What follows is a table of 9 crystals that contain nitrogen. The minimum optical phonon frequency, mean nearest-neighbour distance, maximum zone-centre phonon frequency without LO shift and density given for each were calculated in VASP with optB86b-vdW.

```
crystal,structure,min. optical phonon at Γ (cm⁻¹),mean nearest-neighbour distance (Å),"max. phonon at Γ, no LO shift (cm⁻¹)",density (g/cm³)
BN,R3m,736.6,1.450,1341.2,2.3
Al4PN3,P-43m,240.4,1.998,583.5,2.9
Sc2AlN3,I4/mmm,116.7,2.099,711.1,4.2
Sc2AlN3,P-3m1,184.8,2.163,698.2,4.2
Al2GaInN4,P-42m,152.3,1.951,663.2,5.1
Sc2InN3,P-3m1,120.5,2.260,614.1,5.8
ZrHfN2,P-6m2,155.3,2.269,643.6,10.5
TaVN2,P-6m2,176.2,2.116,676.0,11.2
TaN,NiAs type,118.3,2.212,666.5,15.2
```

Of all the crystals in the table, TaN has the highest density, 15.2 g/cm³, and BN the lowest, 2.3 g/cm³. Crystals with a larger mean nearest-neighbour distance tend to have a higher density as well, though the rule is not without exceptions.

One departure from the rule is found in Sc2InN3, whose mean nearest-neighbour distance of 2.260 Å is larger than the 2.116 Å of TaVN2, while its density of 5.8 g/cm³ is lower than the 11.2 g/cm³ of TaVN2. The comparison of ZrHfN2 with TaN likewise runs against the trend. The mean nearest-neighbour distance of ZrHfN2 is larger (2.269 Å versus 2.212 Å), but its density of 10.5 g/cm³ is lower than the 15.2 g/cm³ of TaN. For Sc2AlN3 (I4/mmm) the mean nearest-neighbour distance is 2.099 Å, for TaVN2 it is 2.116 Å, hardly different. The density of the two, 4.2 g/cm³ and 11.2 g/cm³, differs clearly.